### Table of electron affinity and ionisation energy for films that contain phosphorus

For 9 films that contain phosphorus, the electron affinity and ionisation energy were calculated with PBE+D4 using CP2K. The results are given in the table below.

| crystal | crystal structure | film | electron affinity (eV) | ionisation energy (eV) |
|---|---|---|---|---|
| P3N5(100) | Imm2 | 5.2 Å | 5.312 | 6.93 |
| BP(11-20) | wurtzite | 11.2 Å | 4.582 | 5.54 |
| GaP(110) | zinc blende | 9.6 Å | 4.267 | 5.29 |
| InP(110) | – | 10 Å, P at the surface | 4.038 | 5.13 |
| In3SbP2(100) | Imm2 | 8.7 Å | 3.842 | 4.94 |
| In5P3N2(110) | – | 10 Å, N at the surface | 4.588 | 4.77 |
| In5As2P3(110) | – | 10 Å, As at the surface | 3.818 | 4.74 |
| Cd2AsP(010) | – | 8 Å, P at the surface | 3.928 | 4.58 |
| In5Sb2P3(110) | – | 10 Å, Sb at the surface | 3.922 | 4.09 |

With 5.312 eV, P3N5(100) showed the largest electron affinity of all entries. At the other end, the electron affinity of In5As2P3(110) was 3.818 eV. A tendency was seen for the electron affinity to be larger in crystals with a higher ionisation energy. For GaP(110) and In5P3N2(110), the relation was reversed: GaP(110) had the higher ionisation energy (5.29 eV, compared with 4.77 eV), yet its electron affinity (4.267 eV) was smaller than that of In5P3N2(110) (4.588 eV). Averaged over the 5 crystals that contain indium, the electron affinity was 4.042 eV, whereas the average over the rest was 4.522 eV.